### Numerical experiment: work function and surface energy of films that contain calcium

PBEsol calculations in GPAW supplied the work function and surface energy of the 13 films that contain calcium in the following table.

```json
[
  {"crystal": "CaCd3(111)", "crystal structure": "Cu3Au type", "film": "10.5 Å", "work function (eV)": 3.36, "surface energy (J/m²)": 0.57},
  {"crystal": "SrCaSn(010)", "crystal structure": "Pnma", "film": "7.7 Å", "work function (eV)": 3.38, "surface energy (J/m²)": 0.79},
  {"crystal": "CaSn(010)", "crystal structure": "Cmcm", "film": "17.2 Å", "work function (eV)": 2.60, "surface energy (J/m²)": 0.45},
  {"crystal": "CaPd2As2(100)", "crystal structure": "I4/mmm", "film": "6.4 Å", "work function (eV)": 4.13, "surface energy (J/m²)": 0.94},
  {"crystal": "Ca3Au(010)", "crystal structure": "Pnma", "film": "9.7 Å", "work function (eV)": 2.70, "surface energy (J/m²)": 0.55},
  {"crystal": "CaSi2(11-20)", "crystal structure": "CdI2 type", "film": "15.5 Å", "work function (eV)": 3.97, "surface energy (J/m²)": 0.84},
  {"crystal": "CaMn2Ge2(100)", "crystal structure": "I4/mmm", "film": "5.9 Å", "work function (eV)": 3.84, "surface energy (J/m²)": 1.63},
  {"crystal": "CaCO(100)", "crystal structure": "I4mm", "film": "9.0 Å", "work function (eV)": 2.66, "surface energy (J/m²)": 0.57},
  {"crystal": "Ca2CuO3(001)", "crystal structure": "Immm", "film": "12.0 Å", "work function (eV)": 2.72, "surface energy (J/m²)": 0.85},
  {"crystal": "CaGe2(10-10)", "crystal structure": "P6_3mc", "film": "3.5 Å", "work function (eV)": 4.25, "surface energy (J/m²)": 0.88},
  {"crystal": "CaGa(100)", "crystal structure": "Cmcm", "film": "3.9 Å", "work function (eV)": 2.35, "surface energy (J/m²)": 0.74},
  {"crystal": "CaAg(100)", "crystal structure": "Cmcm", "film": "6.1 Å", "work function (eV)": 3.28, "surface energy (J/m²)": 0.78},
  {"crystal": "Ca2Sb(100)", "crystal structure": "I4/mmm", "film": "9.4 Å", "work function (eV)": 2.85, "surface energy (J/m²)": 0.66}
]
```

On the whole, the surface energy is higher where the work function is larger. A departure from this is found for CaCd3(111) and Ca2CuO3(001). Although the work function of CaCd3(111) is larger (3.36 eV versus 2.72 eV), its surface energy is lower (0.57 J/m² versus 0.85 J/m²). No crystal in the table exceeds CaMn2Ge2(100) in surface energy (1.63 J/m²), and none falls below CaSn(010) (0.45 J/m²).